For 9 molybdenum-doped crystals, we calculated the density of states near the Fermi level and substitution energy with PBEsol, using GPAW. The results are collected in the table that follows.

```
crystal	crystal structure	defect	DOS within 0.4 eV of the Fermi level (states/eV per atom)	substitution energy (eV)
WSi2	I4/mmm	Mo-doped, −1.2% biaxial strain in the (001) plane, cell of 27 atoms	0.1	-0.50
Ta	bcc	Mo-doped, cell of 32 atoms	1.2	-0.34
TiW2	CdI2 type	Mo-doped, cell of 27 atoms	0.8	-0.19
TiAl2	I4_1/amd	Mo-doped, cell of 24 atoms	0.5	0.84
TaNbN	P3m1	Mo-doped, cell of 27 atoms	0.4	1.05
TaNb2C3	P-3m1	Mo-doped, cell of 24 atoms	0.3	1.46
Ti2NbN3	I4/mmm	Mo-doped, cell of 30 atoms	0.4	1.71
Hf2S	P6_3/mmc	Mo-doped, cell of 24 atoms	0.6	1.80
TiN	rock salt	Mo-doped, cell of 32 atoms	0.4	2.96
```

The density of states near the Fermi level does not appear to follow the substitution energy in any clear way for this set of crystals. The density of states near the Fermi level ranges from 0.1 states/eV per atom for Mo-doped WSi2 up to 1.2 states/eV per atom for Mo-doped Ta. These defects carry no charge, and their energies are calculated for atoms exchanged with the pure elements.